This page collects calculated estimated Vickers hardness and Poisson's ratio for 7 crystals of space group Cm. The calculations were carried out in UPET at the PET-OMat-S level. Mean atomic masses are taken from the formulas and are not results of the calculations.

| crystal | mean atomic mass (u) | estimated Vickers hardness (GPa) | Poisson's ratio |
|---|---|---|---|
| Al4As3P | 45 | 6.3 | 0.2482 |
| Al2Ga3InAs5P | 65 | 5.6 | 0.2493 |
| Ge4SnC | 70 | 5.7 | 0.2509 |
| Al3Ga2InP6 | 43 | 6.6 | 0.2560 |
| Si6Ge3Sn2C | 53 | 6.3 | 0.2564 |
| Al3GaIn2Sb5As | 89 | 3.8 | 0.2666 |
| Al2In3SbAs4 | 82 | 4.2 | 0.2696 |

- A tendency can be seen for the estimated Vickers hardness to be lower in crystals whose mean atomic mass is higher.
- Ge4SnC and Al2Ga3InAs5P go against this. Although the mean atomic mass of Ge4SnC (70 u) is higher than that of Al2Ga3InAs5P (65 u), a higher estimated Vickers hardness is obtained for Ge4SnC: 5.7 GPa against 5.6 GPa.
- A mean estimated Vickers hardness of 5.0 GPa is found for the 4 crystals that contain arsenic, compared with 6.2 GPa for the rest.
- For Al3Ga2InP6, an estimated Vickers hardness of 6.6 GPa is calculated, which is the highest in the table. The lowest estimated Vickers hardness is that of Al3GaIn2Sb5As, 3.8 GPa.